Crystals that contain oxygen and their calculated density of states near the Fermi level and formation energy

The following table contains density of states near the Fermi level and formation energy for 17 crystals that contain oxygen. The values were calculated with SIESTA 5.4.2 at the vdW-DF-C09 level.

<table>
<tr><th>crystal</th><th>structure</th><th>DOS within 0.2 eV of the Fermi level (states/eV per atom)</th><th>formation energy (eV/atom)</th></tr>
<tr><td>SrReO3</td><td>P6_3mc</td><td>0.4</td><td>-2.206</td></tr>
<tr><td>Sr2NbPbO6</td><td>P4/mmm</td><td>0.1</td><td>-2.617</td></tr>
<tr><td>CaIr2O6</td><td>P-31m</td><td>0.8</td><td>-1.501</td></tr>
<tr><td>Sc3CuO</td><td>Pm-3m</td><td>1.0</td><td>-1.422</td></tr>
<tr><td>Sr2TaS2O2</td><td>Imm2</td><td>0.4</td><td>-2.450</td></tr>
<tr><td>SrFeO3</td><td>cubic perovskite</td><td>0.2</td><td>-2.482</td></tr>
<tr><td>ZrNbPb2O6</td><td>P4mm</td><td>0.4</td><td>-2.489</td></tr>
<tr><td>Sr2HfTaO6</td><td>C2/m</td><td>0.2</td><td>-3.473</td></tr>
<tr><td>BaFeCO2</td><td>P4/mmm</td><td>0.4</td><td>-1.066</td></tr>
<tr><td>BaPbO3</td><td>cubic perovskite</td><td>0.5</td><td>-2.005</td></tr>
<tr><td>Nb2SnPbO6</td><td>P4/mmm</td><td>0.4</td><td>-2.239</td></tr>
<tr><td>TaSO</td><td>Cmmm</td><td>0.5</td><td>-2.012</td></tr>
<tr><td>Sr2IrS2O2</td><td>Imm2</td><td>0.4</td><td>-1.741</td></tr>
<tr><td>MnFeBi2O6</td><td>R-3</td><td>0.4</td><td>-1.522</td></tr>
<tr><td>BaNbO3</td><td>cubic perovskite</td><td>0.2</td><td>-3.330</td></tr>
<tr><td>MgSc3O</td><td>Pm-3m</td><td>0.5</td><td>-1.389</td></tr>
<tr><td>BaAl2SnO6</td><td>P4/mmm</td><td>0.3</td><td>-2.576</td></tr>
</table>

Crystals with a higher formation energy tend to have a higher density of states near the Fermi level as well. Against this trend, the density of states near the Fermi level of BaFeCO2 (0.4 states/eV per atom) is lower than that of BaPbO3 (0.5 states/eV per atom), even though the formation energy of BaFeCO2 (-1.066 eV/atom) is higher than that of BaPbO3 (-2.005 eV/atom). MnFeBi2O6 and TaSO also depart from the tendency. Although a higher formation energy is found for MnFeBi2O6 (-1.522 eV/atom against -2.012 eV/atom), its density of states near the Fermi level is lower, with 0.4 states/eV per atom against 0.5 states/eV per atom for TaSO. The formation energy of CaIr2O6 (-1.501 eV/atom) is nearly the same as that of MnFeBi2O6 (-1.522 eV/atom), but the density of states near the Fermi level differs clearly: 0.8 states/eV per atom against 0.4 states/eV per atom. The highest formation energy in the table is found for BaFeCO2 (-1.066 eV/atom), the lowest for Sr2HfTaO6 (-3.473 eV/atom).